Calculations with r2SCAN in VASP 6.6.1 provided the gap between filled and empty levels, maximum atomic spin moment and substitution energy for the 8 point defects in crystals that contain oxygen in the following table.

| crystal | crystal structure | defect | gap between filled and empty levels (eV) | max. spin moment of an atom (μB) | substitution energy (eV) |
|---|---|---|---|---|---|
| ZrO2 | P4_2/nmc | Cd-doped, cell of 48 atoms | 0.00 | 0.209 | 11.68 |
| BaTiB2O6 | R-3 | Sb-doped, cell of 40 atoms | 0.26 | 0.299 | 7.00 |
| Na2SO4 | Fddd | Cd-doped, cell of 28 atoms | 0.50 | 0.387 | 3.98 |
| Mg4ZnO5 | R-3m | Ag-doped, cell of 40 atoms | 0.00 | 0.427 | 4.08 |
| Mg2ZnO3 | P-3m1 | Ag-doped, cell of 24 atoms | 0.49 | 0.458 | 3.93 |
| Mg3ZnO4 | P2/m | Cu-doped, cell of 32 atoms | 0.69 | 0.641 | 2.01 |
| TiNiO3 | R-3 | Al-doped, cell of 40 atoms | 0.00 | 1.597 | -3.71 |
| CrFeO3 | R-3 | Ni-doped, cell of 40 atoms | 0.00 | 4.006 | 1.49 |

The gap between filled and empty levels and the maximum atomic spin moment show no clear relation in this table.